We calculated the volume per atom and density of 13 crystals that contain carbon with PBE, using VASP, and collected the results in the table below. The mean atomic mass column is derived from the formula alone and is not part of the computed results.

| crystal | structure | mean atomic mass (u) | volume per atom (Å³) | density (g/cm³) |
|---|---|---|---|---|
| Ti2C | Cmcm | 35.91 | 11.3 | 5.3 |
| SiC | Pbam | 20.05 | 10.5 | 3.2 |
| W3C2 | P4/mmm | 115.11 | 15.7 | 12.2 |
| Sr2TiC2 | P6/mmm | 49.43 | 31.0 | 2.6 |
| CoC | rock salt | 35.47 | 8.0 | 7.4 |
| Zn3C | Cu3Au type | 52.04 | 12.7 | 6.8 |
| Hf3C2 | P6_3/mmc | 111.90 | 15.3 | 12.1 |
| TaC3 | Cmmm | 54.25 | 9.2 | 9.8 |
| W2MoC4 | F-43m | 73.10 | 11.4 | 10.6 |
| IrC3 | Im-3m | 57.06 | 9.0 | 10.6 |
| Nb3C5 | Pm-3m | 42.35 | 10.8 | 6.5 |
| B3C2 | R32 | 11.29 | 6.2 | 3.0 |
| GaC4 | Pm-3m | 23.55 | 8.4 | 4.6 |

The highest density in the table belongs to W3C2 (12.2 g/cm³), and the lowest to Sr2TiC2 (2.6 g/cm³). Broadly speaking, the crystals whose density is higher are also the ones whose mean atomic mass is higher. One exception is CoC compared with Sr2TiC2: CoC has the higher density of the two (7.4 g/cm³ against 2.6 g/cm³), yet its mean atomic mass is lower (35.47 u against 49.43 u). Sr2TiC2 has the heavier atoms but still the lower density, since they are spread over 31.0 Å³ per atom, compared with 8.0 Å³ in CoC.